**Table: minimum optical phonon frequency, elastic constant C13 and bulk modulus of crystals of space group P4/mmm**

The table below lists 11 crystals of space group P4/mmm with their minimum optical phonon frequency, elastic constant C13 and bulk modulus. All values were calculated with MACE-MPA-0 in MACE.

```
crystal     min. optical phonon at Γ (cm⁻¹)  C13 (GPa)  bulk modulus (GPa)
Sr2ZrOsO6                               −55         98                 159
Ti2NiRh                                  68        154                 153
HfAl2PbO6                              −188        106                 170
BaCaTa2O6                              −113         93                 175
Ba2CaTa3O9                             −110         93                 170
TiVC2                                   241        134                 314
Sr2VBiO6                               −134         65                 123
KLuSn2O6                               −143         86                 152
MnCo6Pt                                 101        126                 169
Sc2BiBrO4                                28         41                  83
LiMgH2                                 −287         16                  33
```

Ti2NiRh has the highest elastic constant C13 of all entries (154 GPa), while LiMgH2 has the lowest (16 GPa). On the whole, a higher bulk modulus tends to come with a higher elastic constant C13.

BaCaTa2O6 and Ti2NiRh go against this tendency. With a bulk modulus of 175 GPa, BaCaTa2O6 is above Ti2NiRh (153 GPa), while the elastic constant C13 of BaCaTa2O6, 93 GPa, is lower than that of Ti2NiRh, 154 GPa. Ti2NiRh and KLuSn2O6 have nearly the same bulk modulus (153 GPa and 152 GPa), but clearly different values of the elastic constant C13: 154 GPa and 86 GPa. Look for negative entries among the phonon frequencies. Each one marks an imaginary frequency, which means the structure would not stay in this form.